Here is a table of 9 niobium-doped crystals with their change in volume per atom, maximum gap near the Fermi level, distance to the site's neighbours and substitution energy, all calculated with PBEsol in VASP.

```
crystal     crystal structure                                                             defect  change in volume (%)  max. gap near the Fermi level (eV)  mean distance to neighbours (Å)  substitution energy (eV)
TiO2                     Pnma                                         Nb-doped, cell of 24 atoms                   2.8                                2.76                             1.92                      1.58
BaSnO3       cubic perovskite                                         Nb-doped, cell of 35 atoms                   1.4                                1.32                             1.99                     −3.69
HfTi3O8                  Immm                                         Nb-doped, cell of 36 atoms                   1.2                                2.14                             1.99                      1.38
WO3                    P4/nmm  Nb-doped, −1% biaxial strain in the (001) plane, cell of 32 atoms                   0.5                                0.81                             1.91                      0.12
TiWO5                      Cc                                         Nb-doped, cell of 28 atoms                   0.4                                2.01                             1.99                     −0.09
ScTaSiGeO8              I-4m2                                         Nb-doped, cell of 48 atoms                   0.0                                3.31                             2.12                      0.64
ScTa2AlO8                Imm2                                         Nb-doped, cell of 36 atoms                  −0.1                                2.52                             1.99                      0.59
ZrHfGe2O8                P422                                         Nb-doped, cell of 48 atoms                  −0.5                                2.72                             2.16                      3.19
ZrO2                 P4_2/nmc                                         Nb-doped, cell of 24 atoms                  −0.8                                3.43                             2.00                      3.32
```

The distance to the site's neighbours is largest for Nb-doped ZrHfGe2O8, with 2.16 Å, and smallest for Nb-doped WO3, with 1.91 Å. Crystals with a larger change in volume per atom tend to have a smaller distance to the site's neighbours, though this is a tendency rather than a strict rule. Nb-doped BaSnO3 goes against this. Its change in volume per atom is larger than that of Nb-doped WO3 (1.4 % against 0.5 %), yet its distance to the site's neighbours is larger (1.99 Å against 1.91 Å). The defects are neutral, and their energies are for atoms exchanged with the pure elements.